# Formation energy and mean nearest-neighbour distance of crystals of space group R3m

Listed below are the formation energy and mean nearest-neighbour distance of 13 crystals of space group R3m. The values were calculated with the unnamed plane-wave code at the PBEsol level.

```
crystal     formation energy (eV/atom)  mean nearest-neighbour distance (Å)
Si2C3                             0.21                               1.7322
TiCrCN                           −0.82                               2.0463
Cu3AsSeS3                        −0.21                               2.2689
MnCoSeS                          −0.27                               2.3474
In5As3N2                          0.11                               2.3533
Si3Ge11                           0.01                               2.4200
Ga5Sb2P3                         −0.22                               2.4239
GePb2C                            1.02                               2.4419
GaCuTe2                          −0.19                               2.5465
Al5NiPt                          −0.34                               2.6101
WMoSi                             0.14                               2.6563
In2SbAs                          −0.11                               2.6972
CdHg4Te4Se                       −0.20                               2.7660
```

Among the crystals listed, CdHg4Te4Se exhibits the largest mean nearest-neighbour distance, at 2.7660 Å, while Si2C3 exhibits the smallest, at 1.7322 Å. The formation energy and the mean nearest-neighbour distance of the listed crystals do not appear to be correlated in any clear way.